The table lists minimum direct gaps for 8 crystals with the zinc-blende structure, calculated at the RPBE level with GPAW. All crystal structures had been relaxed with PBE prior to these calculations. Mean atomic masses derive from the chemical formulas, not from the calculations.

```
crystal  minimum direct gap (eV)  mean atomic mass (u)
AlSb                       1.396                 74.37
BeTe                       3.705                 68.31
AlAs                       1.893                 50.95
SiGe                       1.476                 50.36
AlP                        3.233                 28.98
BeS                        5.816                 20.54
AlN                        4.048                 20.49
BN                         8.847                 12.41
```

Crystals with a higher mean atomic mass mostly have a smaller minimum direct gap. The trend does not hold for BeTe and SiGe: with a higher mean atomic mass (68.31 u against 50.36 u), BeTe has a larger minimum direct gap (3.705 eV against 1.476 eV). Among these crystals, BN shows the largest minimum direct gap and AlSb the smallest, with 8.847 eV and 1.396 eV. A mean minimum direct gap of 2.643 eV holds for the 4 crystals that contain aluminium, compared with 4.961 eV for the others.